Computed density and volume per atom of crystals with the cubic perovskite structure that contain oxygen

Using SIESTA 5.4.2 with WC, we calculated the density and volume per atom of 11 crystals with the cubic perovskite structure that contain oxygen, and the results are collected in the table. Unlike the other columns, the mean atomic mass comes directly from the formula, not from calculation.

| crystal | density (g/cm³) | volume per atom (Å³) | mean atomic mass (u) |
|---|---|---|---|
| BaTaO3 | 8.97 | 13.6 | 73.26 |
| TaAgO3 | 8.97 | 12.5 | 67.36 |
| BaPbO3 | 8.08 | 16.1 | 78.51 |
| KTaO3 | 7.03 | 12.7 | 53.61 |
| SrRuO3 | 6.51 | 12.1 | 47.34 |
| LaTiO3 | 6.48 | 12.0 | 46.95 |
| KBiO3 | 6.24 | 15.8 | 59.21 |
| SrVO3 | 5.58 | 11.1 | 37.31 |
| ScAgO3 | 5.32 | 12.5 | 40.16 |
| CaSnO3 | 5.18 | 13.3 | 41.36 |
| KNbO3 | 4.70 | 12.7 | 36.00 |

Averaged over the 3 crystals that contain tantalum, the density is 8.32 g/cm³. For the rest, it is 6.01 g/cm³. Density and mean atomic mass tend to rise together here: where the density is higher, the mean atomic mass is usually higher too.

For SrRuO3 (density 6.51 g/cm³, mean atomic mass 47.34 u) and KBiO3 (density 6.24 g/cm³, mean atomic mass 59.21 u), the tendency fails: the higher density belongs to SrRuO3, yet its mean atomic mass is lower. More room per atom decides the case of KBiO3 and SrRuO3: 15.8 Å³ against 12.1 Å³. With density equal to mean atomic mass over volume per atom, this makes KBiO3 the less dense crystal despite its heavier atoms.